## Calculated elastic constant C11 and volume per atom of crystals that contain aluminium

For 20 crystals that contain aluminium, we collect here the elastic constant C11 and volume per atom as obtained from MACE-MPA-0 calculations carried out in MACE.

| crystal | structure | C11 (GPa) | volume per atom (Å³) |
|---|---|---|---|
| AlNi2AuSb2 | R3m | 135.00 | 18.3 |
| Mn4AlGaC2 | P-6m2 | 254.09 | 10.9 |
| Al4As3PO16 | I-4 | 42.29 | 17.2 |
| Al4Ga2As5P | P3m1 | 128.44 | 23.1 |
| HfAl2CdO6 | P-3m1 | 205.57 | 11.4 |
| ZrMn4Al8 | I4/mmm | 253.89 | 14.5 |
| Sc2AlInSe6 | R3 | 94.35 | 24.0 |
| AlInCu2Se4 | P-3m1 | 66.11 | 24.8 |
| AlAgO2 | I-42d | 127.95 | 13.2 |
| AlCoCuRu | P4mm | 229.47 | 12.5 |
| SrZrAl2O6 | P4/mmm | 319.28 | 10.3 |
| Al3Ge2 | P4/mbm | 35.31 | 17.9 |
| AlAuSe2 | P3m1 | 51.25 | 25.5 |
| Al3NiCuRu | P3m1 | 278.87 | 12.9 |
| AlIn2N3 | I-4m2 | 233.12 | 14.0 |
| InAlSb2 | P-4m2 | 79.16 | 32.8 |
| TiAlAgTe4 | I-4 | 18.67 | 34.0 |
| BaHfAl2O6 | P4/mmm | 274.15 | 10.8 |
| AlNi2Si | P4/mmm | 285.83 | 11.5 |
| AlGaB2As4 | P-42m | 104.30 | 18.5 |

Among these crystals, TiAlAgTe4 has the largest volume per atom, at 34.0 Å³, while SrZrAl2O6 has the smallest, at 10.3 Å³. The volume per atom and the elastic constant C11 broadly move in opposite directions: where the volume per atom is larger, the elastic constant C11 is usually lower. Not every pair follows this pattern. Although Al4Ga2As5P has a larger volume per atom than Al4As3PO16, 23.1 Å³ versus 17.2 Å³, its elastic constant C11 of 128.44 GPa is higher than that of Al4As3PO16, which is 42.29 GPa. A second exception concerns Sc2AlInSe6 and Al3Ge2. Although Sc2AlInSe6 has the larger volume per atom (24.0 Å³ against 17.9 Å³), its elastic constant C11 is higher than that of Al3Ge2 (94.35 GPa against 35.31 GPa). For the 3 entries that contain selenium, the mean volume per atom comes to 24.8 Å³. The other entries average 16.7 Å³.